**Density and lattice parameter c of crystals of space group P4mm that contain nitrogen**

The density and lattice parameter c of 11 crystals of space group P4mm that contain nitrogen were calculated with VASP at the LDA level and are collected in the table.

```
crystal	density (g/cm³)	c (Å)
YScIn2N4	7.008	9.161
TaNbW2CN3	14.106	9.056
TaNbV2CN3	9.338	8.593
TaNbCr2CN3	9.453	8.501
YScGa2N4	6.150	8.480
HfRu2MoN2	11.506	8.253
HfTiRu2N2	10.529	8.055
TiRu2WN2	11.098	7.951
TiRu2MoN2	9.021	7.909
HfW2MoN2	15.278	7.719
TiCrRu2N2	8.597	7.239
```

The density and the lattice parameter c do not appear to be related here in any clear way. Splitting the table, the 4 crystals that contain titanium give a mean lattice parameter c of 7.788 Å, the remainder 8.538 Å. Of these crystals, YScIn2N4 has the largest lattice parameter c, at 9.161 Å, whilst TiCrRu2N2 has the smallest lattice parameter c, at 7.239 Å.